### Computed maximum shift of a host atom and defect formation energy for point defects in crystals that contain arsenic

The table below holds the maximum shift of a host atom and defect formation energy of 13 point defects in crystals that contain arsenic. All values were calculated with MACE-MPA-0 in MACE.

\begin{tabular}{lrrrr}
\hline
crystal & crystal structure & defect & max. shift of a host atom (Å) & defect formation energy (eV) \\
\hline
AlAs & wurtzite & As vacancy, cell of 35 atoms & 0.31 & 3.579 \\
Al5SbAs4 & I-4m2 & Al vacancy (site 2 of 3), cell of 29 atoms & 0.23 & 3.254 \\
AlGa5As3P3 & Pm & P vacancy (site 1 of 3), cell of 23 atoms & 0.50 & 2.984 \\
Al4GaAs5 & R3m & Al interstitial, cell of 31 atoms & 0.18 & 2.025 \\
Ga2In2AsP3 & Pmm2 & As vacancy, cell of 31 atoms & 0.60 & 1.940 \\
GaIn2As3 & I-4m2 & As-on-Ga antisite, cell of 30 atoms & 0.10 & 1.496 \\
Pd3Pb2As & R-3m & Pb-on-Pd antisite, cell of 24 atoms & 0.24 & 1.270 \\
Al2Ga2Sb2AsP & Pm & Al-on-Sb antisite (site 2 of 2), cell of 32 atoms & 0.13 & 1.243 \\
Ca3VAs2C & P-6m2 & As vacancy, cell of 27 atoms & 0.15 & 0.527 \\
HfNi4As2 & P4\_2/mnm & Hf-on-Ni antisite, cell of 28 atoms & 0.21 & 0.238 \\
YZnAsO & P4/nmm & Y-on-Zn antisite, cell of 32 atoms & 0.20 & -0.560 \\
AlGaSbAs & P3m1 & As-on-Sb antisite, −2\% biaxial strain in the (0001) plane, cell of 36 atoms & 0.16 & -0.729 \\
Mg6SbAs3 & Cm & O interstitial, cell of 31 atoms & 1.85 & -3.387 \\
\hline
\end{tabular}

The maximum shift of a host atom of the O interstitial in Mg6SbAs3, 1.85 Å, is the largest in the table, and that of the As-on-Ga antisite in GaIn2As3, 0.10 Å, is the smallest. No clear relation between defect formation energy and maximum shift of a host atom emerges from the table.

The defects are neutral, and their energies refer to atoms exchanged with the pure elements.